The table that follows gives calculated values of band gap, electron affinity and mean nearest-neighbour distance for 12 single layers. All calculations were run in SIESTA with PW91.

| crystal | band gap (eV) | electron affinity (eV) | mean nearest-neighbour distance (Å) |
|---|---|---|---|
| LuCl3 | 5.1 | 2.979 | 2.606 |
| PtS2 | 1.8 | 4.589 | 2.416 |
| PtTe2 | 0.7 | 3.975 | 2.736 |
| ZrHfPtS6 | 1.3 | 4.970 | 2.481 |
| GeSb2Te4 | 0.8 | 4.250 | 3.038 |
| AlF3 | 8.5 | 2.317 | 1.854 |
| SbI3 | 2.2 | 3.881 | 3.076 |
| Al2Cl5F | 5.3 | 2.264 | 2.181 |
| Zr2HfS6 | 1.2 | 5.223 | 2.560 |
| TiSnS4 | 0.0 | 6.504 | 2.499 |
| ZrTiSnS6 | 0.4 | 5.987 | 2.497 |
| PtSe2 | 1.3 | 4.370 | 2.555 |

Of the crystals listed, AlF3 has the largest band gap, at 8.5 eV, and TiSnS4 the smallest, at 0.0 eV. Where the electron affinity is larger, the band gap is usually smaller. A comparison of ZrHfPtS6 with PtTe2 runs the other way. With 4.970 eV against 3.975 eV, the electron affinity of ZrHfPtS6 is larger, while its band gap, 1.3 eV against 0.7 eV, is larger.